## A table of density, maximum atomic spin moment and formation energy for crystals of three elements

Consider the 8 crystals of three elements in the table below, whose density, maximum atomic spin moment and formation energy have been obtained from PBEsol calculations run in VASP.

```
crystal          structure  density (g/cm³)  max. spin moment of an atom (μB)  formation energy (eV/atom)
Ni8Pd3Pt              C2/m            11.39                              0.74                       0.020
CsTiI3    cubic perovskite             5.05                              1.53                      -1.129
CrCo2Si            Heusler             7.62                              2.01                      -0.357
RbVBr3            P6_3/mmc             4.24                              2.59                      -1.323
MnZnO3                 R-3             5.78                              2.63                      -1.675
FeCo2Pd3              Pmm2            10.62                              2.95                       0.026
InFe2Rh3             P-3m1            10.49                              3.15                      -0.089
MnNi2Pt3              P2/m            15.95                              3.32                      -0.166
```

The formation energy is highest for FeCo2Pd3, at 0.026 eV/atom, and lowest for MnZnO3, at -1.675 eV/atom. As a rule, though not without exceptions, a higher density goes together with a higher formation energy in this table. A case that runs against it is MnNi2Pt3, whose density of 15.95 g/cm³ exceeds the 10.62 g/cm³ of FeCo2Pd3, while its formation energy of -0.166 eV/atom is lower than the value for FeCo2Pd3, 0.026 eV/atom.